### Table of lattice parameters a for crystals with the fluorite structure that contain oxygen

The following table summarises lattice parameters a for 13 crystals with the fluorite structure that contain oxygen. The values were computed in VASP at the PBE level. The column of mean atomic mass is derived from the chemical formula alone.

```
crystal  a (Å)  mean atomic mass (u)
SnO2     5.149                  50.2
CO2      4.501                  14.7
CrO2     4.711                  28.0
TeO2     5.374                  53.2
TiO2     4.833                  26.6
LiO2     4.629                  13.0
CuO2     4.827                  31.8
SiO2     4.581                  20.0
PbO2     5.411                  79.7
ZrO2     5.117                  41.1
RhO2     4.911                  45.0
AgO2     5.160                  46.6
CdO2     5.381                  48.1
```

Values of the lattice parameter a range from 4.501 Å for CO2 to 5.411 Å for PbO2. Crystals with a larger lattice parameter a tend to have a higher mean atomic mass as well, though not without exceptions. The tendency does not hold for TiO2 compared with CrO2. With lattice parameter a values of 4.833 Å and 4.711 Å, their mean atomic masses are 26.6 u and 28.0 u, so the mean atomic mass of TiO2 is lower. Although the lattice parameter a is almost equal for PbO2 and CdO2 (5.411 Å against 5.381 Å), the mean atomic mass differs clearly, at 79.7 u and 48.1 u.